Listed: electron affinity and minimum direct gap of 17 films that contain aluminium, computed with r2SCAN in VASP.

```
crystal           crystal structure    film  electron affinity (eV)  minimum direct gap (eV)
GaAlN2(100)                   P-4m2  11.0 Å                   3.348                      2.7
Al2GaSb3(11-20)                P3m1   6.5 Å                   4.771                      0.6
Al3BiSbAs(11-20)               P3m1   6.4 Å                   4.776                      0.4
AlSb(11-20)                wurtzite  10.9 Å                   3.790                      1.7
AlP(10-10)                 wurtzite  10.0 Å                   3.743                      2.4
Al5GaN6(10-10)                 P31m  14.1 Å                   2.524                      3.5
Li5AlO4(010)                   Pmmn   6.4 Å                   1.399                      3.6
AlGaSbAs(11-20)                 R3m   6.3 Å                   4.816                      0.5
AlGa3As2P2(010)                  Cm   5.9 Å                   4.902                      0.8
AlIn4Sb5(010)                    Cm   9.1 Å                   3.796                      1.2
AlBPN(11-20)                   P3m1   9.5 Å                   3.246                      2.0
AlGaAsP(11-20)                 P3m1   7.9 Å                   3.695                      2.0
ScAl2InN4(11-20)               P3m1   6.6 Å                   3.076                      1.9
ScAlN2(010)                      Cm  15.2 Å                   1.633                      2.9
Al3GaO6(11-20)                  R-3   4.9 Å                   3.587                      4.1
Sc4AlN5(010)                   Immm   6.6 Å                   2.942                      0.9
AlGa4P5(11-20)                  R3m   3.8 Å                   3.671                      2.5
```

Where the minimum direct gap is larger, the electron affinity is usually smaller. Compare AlP(10-10) (minimum direct gap 2.4 eV, electron affinity 3.743 eV) with Sc4AlN5(010) (minimum direct gap 0.9 eV, electron affinity 2.942 eV). AlP(10-10) has the larger minimum direct gap, yet the larger electron affinity. Of all entries, AlGa3As2P2(010) has the largest electron affinity (4.902 eV) and Li5AlO4(010) the smallest (1.399 eV). Averaged over the 4 crystals that contain arsenic, the electron affinity is 4.547 eV. Over the remaining crystals it is 3.194 eV.